This memo covers 10 films that contain tin. For each one the table gives the surface energy, density of states near the Fermi level and work function, calculated with r2SCAN in the unnamed plane-wave code.

```
crystal	crystal structure	film	surface energy (J/m²)	DOS within 0.2 eV of the Fermi level (states/eV per atom)	work function (eV)
CoCuSn2(10-10)	P-3m1	10.3 Å	1.17	0.7	4.4
Au9HgSn2(100)	C2	8.7 Å	0.49	0.3	4.6
ZrHfSn(10-10)	P-62m	13.3 Å	1.91	0.8	3.9
TaSn2(101)	I4/mcm	8.6 Å	1.07	0.5	4.4
LaNi2SiSn(100)	I4mm	4.3 Å	1.20	0.6	3.7
LaNiSnH2(11-20)	P6_3/mmc	4.4 Å	1.12	0.6	4.0
RuSn2(100)	I4/mcm	15.9 Å	1.15	0.7	4.4
Si3Ge3Sn2C2(11-20)	R3m	5.6 Å	0.67	0.4	4.9
Si3SnC2(11-20)	P3m1	5.3 Å	0.90	0.4	4.8
Ti2ZnSn(110)	Pmmm	7.1 Å	1.34	1.1	4.2
```

Sorting the table by density of states near the Fermi level puts most crystals in a similar order by surface energy, so a higher density of states near the Fermi level usually means a higher surface energy. I find that RuSn2(100) and LaNi2SiSn(100) break the tendency. RuSn2(100) has the higher density of states near the Fermi level (0.7 states/eV per atom to 0.6 states/eV per atom), while its surface energy, 1.15 J/m², is lower than that of LaNi2SiSn(100), 1.20 J/m². No crystal in the table exceeds ZrHfSn(10-10) in surface energy (1.91 J/m²), and none falls below Au9HgSn2(100) (0.49 J/m²).